## A comparison of maximum atomic spin moment, distance to the site's neighbours and density of states near the Fermi level in point defects in crystals that contain nickel

For this report, 10 point defects in crystals that contain nickel were studied. Their maximum atomic spin moment, distance to the site's neighbours and density of states near the Fermi level, as calculated with PBEsol in Quantum ESPRESSO, are shown in the table.

```
crystal   crystal structure                      defect  max. spin moment of an atom (μB)  mean distance to neighbours (Å)  DOS within 0.4 eV of the Fermi level (states/eV per atom)
Ni                      fcc  Pd-doped, cell of 27 atoms                              0.72                             2.50                                                      1.468
Fe2Ni9Pt             P4/mmm                    11.1% Cu                              2.82                             2.50                                                      1.023
CaHfNi10             P6/mmm                      10% Cd                              0.28                             2.54                                                      0.991
TaNi5                 F-43m  Fe-doped, cell of 24 atoms                              2.68                             2.73                                                      0.931
ScNi2           cubic Laves  Fe-doped, cell of 24 atoms                              1.92                             2.38                                                      0.826
FeCoNiPt               Pmmm                      25% Cu                              2.93                             2.59                                                      0.773
SrNi4O8                R-3m                      25% Co                              0.17                             1.88                                                      0.624
MnAl2Ni3             P4/mmm  Ga-doped, cell of 24 atoms                              3.32                             2.61                                                      0.533
Al4CoNi3             P4/mmm  Au-doped, cell of 32 atoms                              0.45                             2.59                                                      0.467
MgNi2O4              I4_1/a                      25% Mn                              2.42                             1.90                                                      0.359
```

Of the crystals in the table, Pd-doped Ni has the highest density of states near the Fermi level, at 1.468 states/eV per atom, and MgNi2O4 with 25% Mn has the lowest density of states near the Fermi level, at 0.359 states/eV per atom. The distance to the site's neighbours and the density of states near the Fermi level do not seem to be related in any clear way for these crystals.